Each of the 9 point defects in crystals that contain germanium in the table has been treated with vdW-DF-cx in SIESTA, and the gap between filled and empty levels and maximum atomic spin moment given there are the results of these calculations. The structures used here are those obtained from a preceding relaxation with r2SCAN.

```
crystal  crystal structure                       defect  gap between filled and empty levels (eV)  max. spin moment of an atom (μB)
Si3GeO8               Immm   Fe-doped, cell of 36 atoms                                      0.44                               1.5
SiGe3O8               Cmmm    N-doped, cell of 24 atoms                                      0.72                               0.8
GeO2              P4_2/mnm    N-doped, cell of 24 atoms                                      0.62                               0.7
Ge3N4               P6_3/m   Li-doped, cell of 42 atoms                                      0.00                               0.6
MgGeO3                 R-3   Au-doped, cell of 40 atoms                                      0.00                               0.5
TiGeO4              I4_1/a   Nb-doped, cell of 24 atoms                                      0.00                               0.3
SiGe           zinc blende   Na-doped, cell of 54 atoms                                      0.00                               0.2
K2GeF6               P-3m1  K vacancy, cell of 26 atoms                                      0.00                               0.1
Ge                P6_3/mmc   Ni-doped, cell of 48 atoms                                      0.00                               0.0
```

- At the upper end of the maximum atomic spin moment values stands Fe-doped Si3GeO8 with 1.5 μB. The lower end is held by Ni-doped Ge, with 0.0 μB.
- The table shows a general tendency for the maximum atomic spin moment to rise with the gap between filled and empty levels, even if individual crystals depart from it.
- The tendency is not without exceptions. Thus N-doped SiGe3O8 has a larger gap between filled and empty levels than Fe-doped Si3GeO8 (0.72 eV against 0.44 eV), yet its maximum atomic spin moment is smaller: 0.8 μB compared with 1.5 μB.
- The 5 crystals that contain oxygen have a mean maximum atomic spin moment of 0.8 μB, compared with 0.2 μB for the rest.